### A table of elastic constant C44, elastic constant C33 and formation energy for crystals of three elements

Listed in the table are the elastic constant C44, elastic constant C33 and formation energy of 10 crystals of three elements, computed with PBEsol using the unnamed code.

```
crystal   structure  C44 (GPa)  C33 (GPa)  formation energy (eV/atom)
ZnCdO2         P3m1       17.1        198                      -1.195
Ca6SeS5       P-62m       37.1        139                      -2.101
BaPt4Si4       I4/m       38.5        305                      -0.871
Ga2CdO4         I-4       40.8         79                      -1.628
LaGa2N3       P-3m1       56.1        344                      -0.331
Ta3AlRu2     P4/mmm       85.5        263                      -0.235
TiTaB2       P4/mmm       99.0        520                      -0.558
AlGaRu2      P4/mmm      134.8        336                      -0.475
V2AlC           R3m      152.4        339                      -0.571
AlRh2Mo      P4/mmm      174.0        364                      -0.625
```

Crystals with a higher elastic constant C44 tend to have a higher elastic constant C33 as well, although the trend is not strict. One exception is worth pointing out: Ga2CdO4 has a higher elastic constant C44 than ZnCdO2 (40.8 GPa against 17.1 GPa), but its elastic constant C33 is lower, 79 GPa compared with 198 GPa.